**Elastic constant C12, mean nearest-neighbour distance, elastic constant C11 and transverse speed of sound of crystals with the rock-salt structure**

Listed are 12 crystals with the rock-salt structure with their elastic constant C12, mean nearest-neighbour distance, elastic constant C11 and transverse speed of sound, all computed at the PBEsol level in VASP.

| crystal | C12 (GPa) | mean nearest-neighbour distance (Å) | C11 (GPa) | transverse speed of sound (km/s) |
|---|---|---|---|---|
| TlI | 3.7 | 3.44 | 47 | 1.044 |
| KCl | 6.1 | 3.12 | 44 | 2.217 |
| SrS | 18.4 | 2.99 | 123 | 3.049 |
| AgCl | 46.7 | 2.72 | 78 | 1.145 |
| SnO | 75.2 | 2.52 | 165 | 1.854 |
| ZnS | 69.3 | 2.51 | 161 | 3.141 |
| EuO | 49.3 | 2.48 | 245 | 2.815 |
| NaH | 12.3 | 2.40 | 48 | 3.755 |
| NaF | 22.1 | 2.31 | 106 | 3.386 |
| TaB | 93.8 | 2.28 | 619 | 3.592 |
| TiB | 55.2 | 2.25 | 443 | 4.411 |
| CoH | 154.6 | 1.82 | 405 | 3.944 |

As a rule, the transverse speed of sound is lower where the mean nearest-neighbour distance is larger. KCl is an exception: its mean nearest-neighbour distance is larger than that of AgCl (3.12 Å against 2.72 Å), yet its transverse speed of sound is higher (2.217 km/s against 1.145 km/s). The mean nearest-neighbour distance ranges from 1.82 Å for CoH to 3.44 Å for TlI.